**Work function, net spin moment per atom and mean nearest-neighbour distance for a set of sheets that contain chlorine**

This table gives the work function, net spin moment per atom and mean nearest-neighbour distance of 13 sheets that contain chlorine, as obtained from rev-vdW-DF2 calculations carried out in VASP.

| crystal | form | work function (eV) | net moment per atom (μB) | mean nearest-neighbour distance (Å) |
|---|---|---|---|---|
| TiCl3 | 2 layers | 5.366 | 0.25 | 2.4129 |
| FeClO | 2 layers | 6.586 | 1.31 | 2.0489 |
| VClO | single layer | 5.364 | 0.67 | 2.0831 |
| CuCl2 | 2 layers | 6.720 | 0.31 | 2.2858 |
| MnFeCl4 | single layer | 5.769 | 1.50 | 2.4794 |
| VCl3 | single layer | 5.969 | 0.50 | 2.3688 |
| VCrCl6 | single layer | 6.060 | 0.62 | 2.3484 |
| CdFeCl4 | 2 layers | 5.731 | 0.67 | 2.5064 |
| FeCl2 | parallel, Cl over Fe | 5.691 | 1.33 | 2.4494 |
| TiFeCl6 | single layer | 5.971 | 0.50 | 2.3737 |
| FeCuCl4 | single layer | 6.381 | 0.83 | 2.3917 |
| FeNiCl4 | single layer | 5.863 | 1.00 | 2.4069 |
| CoSnCl6 | 2 layers | 6.527 | 0.38 | 2.4193 |

The largest net spin moment per atom in the table belongs to MnFeCl4, with 1.50 μB, and the smallest net spin moment per atom to TiCl3, with 0.25 μB. The net spin moment per atom does not follow the mean nearest-neighbour distance in any obvious way here. The 7 crystals that contain iron have a mean net spin moment per atom of 1.02 μB, compared with 0.46 μB for the remaining crystals.